## Calculated density and mean nearest-neighbour distance of crystals that contain germanium

We ran SOGGA11 calculations in VASP 6.6.1 on 8 crystals that contain germanium and collected their density and mean nearest-neighbour distance in the table below. We list the mean atomic mass for reference only, since it comes from the formula and not from the calculations.

| crystal | structure | mean atomic mass (u) | density (g/cm³) | mean nearest-neighbour distance (Å) |
|---|---|---|---|---|
| ZnCu2GeSe2S2 | Fmm2 | 60.9 | 5.0 | 2.3215 |
| SiGe2Sn | P-4m2 | 73.0 | 4.9 | 2.4777 |
| CoGe2 | fluorite | 68.1 | 7.3 | 2.4692 |
| SiGe | zinc blende | 50.4 | 3.9 | 2.3976 |
| Co2SiGe3 | Pn-3m | 60.6 | 6.7 | 2.4409 |
| GeSn | zinc blende | 95.7 | 5.5 | 2.6516 |
| Be2GeSnP4 | I-4 | 41.7 | 3.7 | 2.2285 |
| Si2Ge | I4_1/amd | 42.9 | 3.4 | 2.3652 |

No crystal in the table has a mean nearest-neighbour distance above that of GeSn (2.6516 Å) or below that of Be2GeSnP4 (2.2285 Å). If you sort by mean atomic mass, you will see the mean nearest-neighbour distance climb along with it for most of the crystals, though not for every one. For ZnCu2GeSe2S2 and SiGe the rule breaks down. The mean atomic mass is 60.9 u for ZnCu2GeSe2S2 and 50.4 u for SiGe, while the mean nearest-neighbour distance is 2.3215 Å for ZnCu2GeSe2S2 and 2.3976 Å for SiGe, so the mean nearest-neighbour distance of ZnCu2GeSe2S2 is smaller.